### Results for crystals of space group P4_322 that contain oxygen, maximum atomic spin moment, lattice parameter c, volume per atom and band gap on the k-point mesh

I calculated the maximum atomic spin moment, lattice parameter c, volume per atom and band gap on the k-point mesh of 11 crystals of space group P4_322 that contain oxygen with PBE+U in VASP. The results are in the table. Gaps under 0.1 eV are given as zero.

| crystal | max. spin moment of an atom (μB) | c (Å) | volume per atom (Å³) | gap on the k-point mesh (eV) |
|---|---|---|---|---|
| MnZnNiO4 | 3.14 | 8.192 | 10.7 | 1.29 |
| NaCrFeO4 | 4.21 | 8.272 | 11.2 | 0.83 |
| NaVCuO4 | 0.56 | 7.951 | 11.2 | 0.00 |
| LiTaCoO4 | 2.70 | 8.482 | 11.4 | 3.05 |
| LiTaMnO4 | 4.58 | 8.637 | 12.1 | 3.51 |
| ZnCrHgO4 | 2.25 | 8.873 | 12.4 | 0.46 |
| FeAgSbO4 | 3.74 | 8.566 | 13.3 | 0.10 |
| TaMnCuO4 | 4.60 | 9.177 | 13.4 | 1.35 |
| VAgSbO4 | 1.88 | 9.046 | 13.8 | 0.23 |
| TaMnTlO4 | 4.63 | 8.817 | 14.8 | 1.79 |
| VTlSbO4 | 0.00 | 9.706 | 16.4 | 0.00 |

On the whole, the lattice parameter c is larger where the volume per atom is larger. Compare TaMnTlO4 with TaMnCuO4: volume per atom 14.8 Å³ against 13.4 Å³, lattice parameter c 8.817 Å against 9.177 Å. The volume per atom of TaMnTlO4 is larger, and still its lattice parameter c is smaller. The 3 crystals that contain antimony have a mean lattice parameter c of 9.106 Å. For the others the mean is 8.550 Å. The lattice parameter c ranges from 7.951 Å for NaVCuO4 to 9.706 Å for VTlSbO4.